Films with (010) faces and their calculated electron affinity, ionisation energy and minimum direct gap

The following table presents calculated values of the electron affinity, ionisation energy and minimum direct gap for 15 films with (010) faces. The calculations were performed in the unnamed plane-wave code with r2SCAN.

```
crystal           crystal structure              film  electron affinity (eV)  ionisation energy (eV)  minimum direct gap (eV)
HfO2(010)                      Pnma             6.6 Å                   2.900                    8.21                     5.37
ZrO2(010)                    Pca2_1             5.1 Å                   3.672                    7.51                     3.93
LaTaO4(010)                    P2/c             5.7 Å                   2.199                    7.09                     4.90
InAgS2(010)                  Pna2_1             4.1 Å                   3.839                    6.17                     2.55
Al2Ga2AsP3(010)                  Cm             3.9 Å                   3.645                    5.97                     2.50
CdSiN2(010)                  Pna2_1            10.0 Å                   3.948                    5.74                     2.10
BaTiAg2S4(010)                 I222            10.5 Å                   4.604                    5.65                     1.05
CuPbAsO4(010)                   P-1            11.4 Å                   3.356                    5.65                     2.30
Mg2Zn2CdTe5(010)               Imm2             6.7 Å                   3.411                    5.62                     2.30
Al2GaIn3N6(010)                  Cm            14.9 Å                   4.179                    5.24                     1.12
Si7C(010)                        Cm             3.6 Å                   4.397                    5.23                     0.97
Ga3Sb2P(010)                   Imm2             6.2 Å                   4.749                    5.06                     0.59
GeSnSb2Te5(010)                  Cm            12.4 Å                   3.971                    4.63                     0.71
SiGe5(010)                     Imm2  18.1 Å, H-capped                   3.522                    4.41                     1.08
YInB2N4(010)                     Cm             7.2 Å                   2.855                    4.35                     1.52
```

On the whole, the electron affinity is smaller where the minimum direct gap is larger. Compared with YInB2N4(010), ZrO2(010) has the larger minimum direct gap (3.93 eV against 1.52 eV) and nevertheless the larger electron affinity (3.672 eV against 2.855 eV), contrary to the tendency. The mean electron affinity is 3.032 eV for the 4 crystals that contain oxygen and 3.920 eV for those that do not. The largest electron affinity in the table belongs to Ga3Sb2P(010), at 4.749 eV, while the smallest is that of LaTaO4(010), at 2.199 eV.